A table of computed bulk modulus, longitudinal speed of sound and volume per atom for crystals that contain bismuth

Computed values of the bulk modulus, longitudinal speed of sound and volume per atom are given for 9 crystals that contain bismuth. We used PET-MAD-S 1.6 within UPET 0.3.1.

```
crystal,bulk modulus (GPa),longitudinal speed of sound (km/s),volume per atom (Å³)
V6BiSb3 (R3m),110.6,4.476,18.04
BiSbTe3 (Cc),16.6,1.979,35.42
GaBiN2 (R-3m),181.0,4.988,12.78
YPdBi (half-Heusler),84.6,3.859,24.89
MgSn2Bi2 (R-3m),39.6,2.979,30.06
SrBi3 (Cu3Au type),45.6,2.510,32.15
RbSrBi (Imm2),17.9,2.523,43.29
AlInBi2 (R3m),40.6,3.230,35.20
GaInBiAs (Pmm2),46.6,3.497,30.13
```

In most cases, the crystals with a higher bulk modulus also have a higher longitudinal speed of sound. SrBi3 and MgSn2Bi2 run against this trend. SrBi3 has the higher bulk modulus (45.6 GPa against 39.6 GPa). Yet its longitudinal speed of sound is lower (2.510 km/s against 2.979 km/s). The bulk modulus spans from 16.6 GPa for BiSbTe3 to 181.0 GPa for GaBiN2.